Below are mean nearest-neighbour distance and density for 11 crystals that contain iridium. They come from calculations with PET-MAD-S 1.6, carried out in UPET 0.3.1. Unlike the other columns, the mean atomic mass is taken from the formula rather than calculated.

```
crystal	mean nearest-neighbour distance (Å)	density (g/cm³)	mean atomic mass (u)
RhIrO4 (Cmmm)	1.9468	9.442	59.9
Ir3RuO8 (C2/m)	1.9519	10.536	67.1
CoNi2IrSi4 (Pm)	2.2938	8.011	60.1
CoIr2Si6 (P-3m1)	2.3621	7.813	68.0
PtIrGe2 (Pmn2_1)	2.4816	13.774	133.1
GaIr (Pnma)	2.5126	14.713	131.0
PdIrGe (P6_3/mmc)	2.5630	14.187	123.8
LaIrGe3 (I4mm)	2.5897	9.172	109.8
Al2PtIr (Heusler)	2.6295	13.088	110.3
Nb6AuIr (P-4m2)	2.6520	11.262	118.3
ZrIr3 (Cu3Au type)	2.7986	17.888	167.0
```

Of all entries, ZrIr3 shows the largest mean nearest-neighbour distance (2.7986 Å) and RhIrO4 the smallest (1.9468 Å). Broadly, a higher mean atomic mass comes with a larger mean nearest-neighbour distance in this table, although the pattern is not strict.

The tendency does not hold for PtIrGe2 and Al2PtIr. Although PtIrGe2 has the higher mean atomic mass, 133.1 u compared with 110.3 u, its mean nearest-neighbour distance of 2.4816 Å is smaller than the 2.6295 Å of Al2PtIr. A further exception is GaIr compared with LaIrGe3. Although GaIr has a higher mean atomic mass (131.0 u versus 109.8 u), its mean nearest-neighbour distance of 2.5126 Å is smaller than the 2.5897 Å found for LaIrGe3. A pair close in mean atomic mass but not in mean nearest-neighbour distance is Ir3RuO8 and CoIr2Si6: mean atomic mass 67.1 u and 68.0 u, mean nearest-neighbour distance 1.9519 Å and 2.3621 Å.